Using the unnamed code at the HSE06 level, I obtained the lattice parameter a, effective electron mass and effective hole mass for 10 crystals of space group I-42m that contain tellurium, as tabulated below.

| crystal | a (Å) | electron mass (mₑ) | hole mass (mₑ) |
|---|---|---|---|
| Zn2AlAgTe4 | 6.2546 | 0.130 | 0.3 |
| GaAgHg2Te4 | 6.4690 | 0.044 | 0.1 |
| CdAu2SiTe4 | 6.3170 | 0.040 | 0.1 |
| NaZn2AlTe4 | 6.4604 | 0.155 | 0.4 |
| Zn2GaAgTe4 | 6.2573 | 0.107 | 0.3 |
| Ca2GaAgTe4 | 6.6736 | 0.216 | 2.2 |
| Zn2AlAuTe4 | 6.2056 | 0.105 | 0.3 |
| Cu2HgGeTe4 | 6.1904 | 0.047 | 0.1 |
| CdAg2GeTe4 | 6.3570 | 0.070 | 0.2 |
| Al2CuAgTe4 | 6.0847 | 0.152 | 0.3 |

In terms of lattice parameter a, Ca2GaAgTe4 (6.6736 Å) and Al2CuAgTe4 (6.0847 Å) mark the two ends of the set. No consistent trend links the lattice parameter a to the effective hole mass among these crystals. The 3 crystals that contain gallium have a mean lattice parameter a of 6.4666 Å, against 6.2671 Å for the rest.